What you see in the table are the formation energy, effective electron mass and maximum zone-centre phonon frequency without LO shift of 8 crystals of space group C2/m that contain oxygen, calculated with r2SCAN+D3(BJ) using the unnamed plane-wave code.

| crystal | formation energy (eV/atom) | electron mass (mₑ) | max. phonon at Γ, no LO shift (cm⁻¹) |
|---|---|---|---|
| KSn2BiO6 | -1.574 | 0.42 | 743.43 |
| NbBr3O | -1.718 | 2.07 | 790.18 |
| MgSb2O6 | -1.784 | 0.32 | 822.10 |
| TaBr3O | -1.811 | 1.99 | 825.83 |
| Si3CO8 | -1.957 | 0.78 | 1004.99 |
| MgP2O6 | -2.374 | 0.47 | 1278.96 |
| Si3GeO8 | -2.658 | 0.47 | 940.32 |
| KHf2BiO6 | -2.722 | 1.43 | 776.84 |

Knowing the effective electron mass of a crystal here doesn't let you guess its formation energy. There is no clear pattern between them. Of all the crystals here, NbBr3O has the largest effective electron mass, at 2.07 mₑ, and MgSb2O6 has the smallest, at 0.32 mₑ.